## Table of elastic constant C44 and mean nearest-neighbour distance for crystals that contain lithium

Calculations with PBE in VASP 6.6.1 provided the elastic constant C44 and mean nearest-neighbour distance of the 11 crystals that contain lithium in the table.

```
crystal,C44 (GPa),mean nearest-neighbour distance (Å)
LiNbMoO6 (R3),11.97,1.8594
LiInTe2 (I-42d),15.17,2.7932
BaLi2Se2 (I4/mmm),16.65,2.7541
Li2CdCl4 (spinel),17.42,2.5332
Li2S (antifluorite),33.20,2.4735
LiBeP (P4/nmm),41.81,2.3441
Li3Ge (Fm-3m),42.96,2.7022
Li2AlAg (Heusler),49.11,2.7146
Li2ZnAl (Heusler),57.43,2.6916
LiPt2 (cubic Laves),93.29,2.7790
Li2TaNbO6 (R-3),110.93,1.9982
```

The largest mean nearest-neighbour distance in the table is found for LiInTe2, with 2.7932 Å. The smallest mean nearest-neighbour distance is that of LiNbMoO6, with 1.8594 Å. In this set of crystals, the mean nearest-neighbour distance does not follow the elastic constant C44 in any clear way.